### Results for crystals of space group R3m: shear modulus, elastic constant C12 and minimum optical phonon frequency

Calculations with PET-OMat-S in UPET give the shear modulus, elastic constant C12 and minimum optical phonon frequency of 14 crystals of space group R3m, collected in the table.

\begin{tabular}{lrrr}
\hline
crystal & shear modulus (GPa) & C12 (GPa) & min. optical phonon at Γ (cm⁻¹) \\
\hline
PbSnS3 & 8.8 & 18 & 15 \\
Si4Ge5Pb & 32.8 & 29 & 30 \\
GaAlSb2 & 29.1 & 29 & 48 \\
MgZn4Te2Se3 & 20.6 & 33 & 27 \\
Al5Sb3AsP & 31.6 & 35 & 40 \\
Mg2Zn2CdS5 & 22.6 & 45 & 39 \\
CdNiS2 & 10.8 & 55 & 55 \\
Si6SnC & 51.2 & 62 & 104 \\
ZrHfNi2Sn2 & 74.0 & 69 & 111 \\
ZnCdO2 & 28.2 & 75 & 66 \\
Ti4NiPt3Ge4 & 60.3 & 110 & 53 \\
Hf2Ti2CN3 & 156.3 & 146 & 86 \\
ZrHf2Ti2N5 & 144.5 & 148 & 92 \\
HfNb2CrC4 & 153.6 & 148 & 101 \\
\hline
\end{tabular}

Crystals with a higher elastic constant C12 tend to have a higher minimum optical phonon frequency as well. Compared with Si6SnC, Ti4NiPt3Ge4 has a higher elastic constant C12, 110 GPa against 62 GPa, and nevertheless a lower minimum optical phonon frequency, 53 cm⁻¹ against 104 cm⁻¹.